This table summarises the mean nearest-neighbour distance, density and formation energy of 8 crystals that contain tantalum. The values are not measured but were calculated with PBEsol in SIESTA 5.4.2. It should be kept in mind that the mean atomic mass is determined by the formula, not by the calculations.

```
crystal               mean nearest-neighbour distance (Å)  density (g/cm³)  mean atomic mass (u)  formation energy (eV/atom)
Li2TaNbS6 (P4/m)                                     2.47              4.1                  48.0                     −0.9905
K3Ta3B2O12 (P-62m)                                   1.84              5.5                  43.7                     −2.7971
CaLi4Ta4PbO14 (Cmmm)                                 2.03              7.2                  51.0                     −2.7689
TaNbP2 (C2)                                          2.52              9.0                  84.0                     −1.0695
Ta2NiRuSi2 (R-3m)                                    2.48              9.9                  96.3                     −0.1254
Ta2V3CN4 (Cm)                                        2.08             10.2                  58.3                     −1.2893
TaNbC2 (Cm)                                          2.21             11.2                  74.5                     −0.6968
Ta6PdPt (P4/mmm)                                     2.80             17.1                 173.4                     −0.2087
```

The density is highest for Ta6PdPt, at 17.1 g/cm³, and lowest for Li2TaNbS6, at 4.1 g/cm³. The mean atomic mass and the density rise together in most cases, though not in every pair of crystals. TaNbP2 departs from this tendency. Its mean atomic mass is higher than that of Ta2V3CN4 (84.0 u against 58.3 u), yet its density is lower (9.0 g/cm³ against 10.2 g/cm³). It may appear surprising that TaNbP2 is less dense than Ta2V3CN4 while having heavier atoms. The explanation lies in the volume per atom, which is 15.5 Å³ for TaNbP2 and 9.5 Å³ for Ta2V3CN4. As density is mass over volume per atom, this difference fully accounts for the result.